Calculated density and formation energy for crystals of three elements

Below you'll find 14 crystals of three elements with their density and formation energy. These are calculated values. The method was SevenNet-l3i5, run in SevenNet. Mean atomic mass needs no calculation here. The formula alone gives it.

| crystal | structure | density (g/cm³) | formation energy (eV/atom) | mean atomic mass (u) |
|---|---|---|---|---|
| AuHgPb8 | C222 | 11.2 | -0.0050 | 205.5 |
| Mg3Au8Pd | P-4m2 | 12.4 | -0.2538 | 146.3 |
| Rh3Pb2Se2 | R-3m | 10.1 | -0.3243 | 125.9 |
| Co3Pt3Mo2 | P-4m2 | 14.4 | -0.1079 | 119.2 |
| CsAuBr3 | I4/mmm | 5.2 | -0.9892 | 113.9 |
| La3YO | Pm-3m | 6.2 | -1.1075 | 104.3 |
| ZrCo6Ge6 | P6/mmm | 8.4 | -0.3599 | 67.7 |
| Fe2Co3Ni3 | P4mm | 8.7 | -0.0471 | 58.1 |
| YInN2 | R-3m | 7.0 | -0.7706 | 57.9 |
| Sr2CuO3 | Immm | 5.3 | -2.0913 | 47.8 |
| TiCr2Si6 | C222 | 4.7 | -0.4189 | 35.6 |
| MgZn2O3 | Cmc2_1 | 4.5 | -1.8403 | 33.8 |
| Al8AsP7 | P3m1 | 2.5 | -0.6197 | 31.7 |
| Si4SnC5 | R3m | 4.2 | 0.0447 | 29.1 |

For density, Co3Pt3Mo2 is at the top with 14.4 g/cm³. Al8AsP7 is at the bottom with 2.5 g/cm³. Crystals with a higher mean atomic mass mostly have a higher density as well. It is a tendency, not a strict rule. Compare CsAuBr3 with Fe2Co3Ni3. CsAuBr3 has the higher mean atomic mass of the two, 113.9 u against 58.1 u. Its density is still lower, 5.2 g/cm³ against 8.7 g/cm³. The lower density of CsAuBr3 comes from how much room its atoms take. Its volume per atom is 36.589 Å³, compared with 11.050 Å³ for Fe2Co3Ni3. This holds even though its atoms are heavier. Density is mean atomic mass divided by volume per atom, and here the volume ratio is larger than the mass ratio. The 3 crystals that contain cobalt have a mean density of 10.5 g/cm³. The others average 6.7 g/cm³.